The following table gives the calculated Fermi velocity and density of states near the Fermi level of 7 crystals that contain zirconium. The calculations were carried out with SCAN in GPAW. Prior to these calculations, the structures had been relaxed with r2SCAN. It should be borne in mind that the mean atomic mass is determined by the chemical formula alone and was not calculated.

```
crystal  structure  mean atomic mass (u)  mean Fermi velocity (×10⁵ m/s)  DOS within 0.2 eV of the Fermi level (states/eV per atom)
ZrTiC          R3m                  50.4                            3.26                                                        0.6
ZrTiGe         R3m                  70.6                            2.35                                                        0.5
ZrTiSi         R3m                  55.7                            2.53                                                        0.4
ZrWC2         Pmm2                  74.8                            3.06                                                        0.7
ZrNbNi2         Pm                  75.4                            2.09                                                        1.0
ZrC2        P6/mmm                  38.4                            8.65                                                        0.3
ZrPbPI         R3m                 114.1                            2.51                                                        0.6
```

In general, a higher Fermi velocity is accompanied by a lower mean atomic mass, although the relation is not strict. An exception is provided by ZrWC2 and ZrTiGe. The Fermi velocity is higher for ZrWC2, at 3.06 ×10⁵ m/s compared with 2.35 ×10⁵ m/s, yet the mean atomic mass of ZrWC2 is higher, at 74.8 u compared with 70.6 u.